# Table of maximum zone-centre phonon frequency without LO shift, mean nearest-neighbour distance and minimum optical phonon frequency for crystals of space group I4/mmm

Below are 11 crystals of space group I4/mmm with their maximum zone-centre phonon frequency without LO shift, mean nearest-neighbour distance and minimum optical phonon frequency. All values were calculated with SevenNet-l3i5 using SevenNet 0.13.0.

| crystal | max. phonon at Γ, no LO shift (cm⁻¹) | mean nearest-neighbour distance (Å) | min. optical phonon at Γ (cm⁻¹) |
|---|---|---|---|
| Sr2AgO4 | 559.5 | 2.152 | 62.52 |
| ThNi2Ge2 | 229.4 | 2.555 | -39.59 |
| K2MgF4 | 442.4 | 2.208 | 106.98 |
| ZnGa2Ir2 | 266.1 | 2.630 | 66.42 |
| WGe2 | 262.0 | 2.697 | 121.83 |
| Ca3Zr2O7 | 732.2 | 2.168 | -158.47 |
| Hf2Au | 146.9 | 2.986 | 73.69 |
| HfTa2C3 | 650.0 | 2.238 | 102.97 |
| MoGe2 | 263.2 | 2.693 | 145.95 |
| Cr2In | 249.0 | 2.545 | -94.15 |
| ThPd2Si2 | 399.8 | 2.593 | 92.37 |

The maximum zone-centre phonon frequency without LO shift ranges from 146.9 cm⁻¹ for Hf2Au up to 732.2 cm⁻¹ for Ca3Zr2O7. In most cases, the crystals with a higher maximum zone-centre phonon frequency without LO shift show a smaller mean nearest-neighbour distance. ZnGa2Ir2 and Cr2In go against the trend. With 266.1 cm⁻¹ against 249.0 cm⁻¹, ZnGa2Ir2 has the higher maximum zone-centre phonon frequency without LO shift, yet its mean nearest-neighbour distance of 2.630 Å is larger than the 2.545 Å of Cr2In. Heads-up on the phonon frequencies: negative entries mark imaginary frequencies, which show that the structure is unstable in this form.